Crystals of space group Pm: density and volume per atom

Values of density and volume per atom for 11 crystals of space group Pm are given below. They were calculated with GPAW at the PBE level. Mean atomic mass comes from the chemical formula, not from the calculations.

| crystal | mean atomic mass (u) | density (g/cm³) | volume per atom (Å³) |
|---|---|---|---|
| Hf3Ta5Si8 | 104 | 10.7 | 16.089 |
| TaNiIr2Si4 | 92 | 10.7 | 14.287 |
| NiPtRu2Ge4 | 93 | 10.2 | 15.127 |
| CuAg5Sn2 | 105 | 9.4 | 18.634 |
| Ni3PtSiGe3 | 77 | 9.0 | 14.163 |
| ZrNb3Si4 | 60 | 6.2 | 16.036 |
| GaIn2Sb3 | 111 | 5.4 | 33.984 |
| AlIn2Sb2As | 96 | 5.0 | 31.674 |
| Si4Ge6SnPb | 73 | 4.9 | 24.855 |
| Si4GeSn2C5 | 40 | 4.8 | 13.907 |
| Al5Cu3 | 41 | 4.7 | 14.484 |

The largest volume per atom is found for GaIn2Sb3, with 33.984 Å³. The smallest is found for Si4GeSn2C5, with 13.907 Å³. The mean atomic mass and the volume per atom tend to increase together in this table. Compare TaNiIr2Si4 with ZrNb3Si4. The mean atomic mass is 92 u for TaNiIr2Si4 and 60 u for ZrNb3Si4. The volume per atom is 14.287 Å³ for TaNiIr2Si4 and 16.036 Å³ for ZrNb3Si4, so TaNiIr2Si4 has the smaller volume per atom despite its higher mean atomic mass. Another case is NiPtRu2Ge4 compared with Si4Ge6SnPb. NiPtRu2Ge4 has the higher mean atomic mass of the two, 93 u, while Si4Ge6SnPb has 73 u. However, the volume per atom of NiPtRu2Ge4 is 15.127 Å³, which is smaller than the value for Si4Ge6SnPb, 24.855 Å³. Of the crystals listed, 3 contain nickel. Their mean volume per atom is 14.526 Å³, against 21.208 Å³ for the others.